Single layers that contain sulfur: calculated density of states near the Fermi level and mean nearest-neighbour distance

The table lists the density of states near the Fermi level and mean nearest-neighbour distance of 8 single layers that contain sulfur, calculated with r2SCAN+D3(BJ)-ATM in the unnamed code.

| crystal | DOS within 0.2 eV of the Fermi level (states/eV per atom) | mean nearest-neighbour distance (Å) |
|---|---|---|
| Nb2PdSe2S4 | 0.169 | 2.4270 |
| SnTeS | 0.275 | 2.7257 |
| TaWS4 | 0.348 | 2.4221 |
| TaSnS4 | 0.385 | 2.4865 |
| VWS4 | 0.437 | 2.3612 |
| NbSnS4 | 0.447 | 2.4979 |
| ReMoS4 | 0.527 | 2.3809 |
| TaS2 | 0.724 | 2.4690 |

In this set, density of states near the Fermi level and mean nearest-neighbour distance do not appear to be related in any clear way. With 0.724 states/eV per atom, TaS2 shows the highest density of states near the Fermi level of the crystals listed, whereas Nb2PdSe2S4 shows the lowest density of states near the Fermi level, 0.169 states/eV per atom.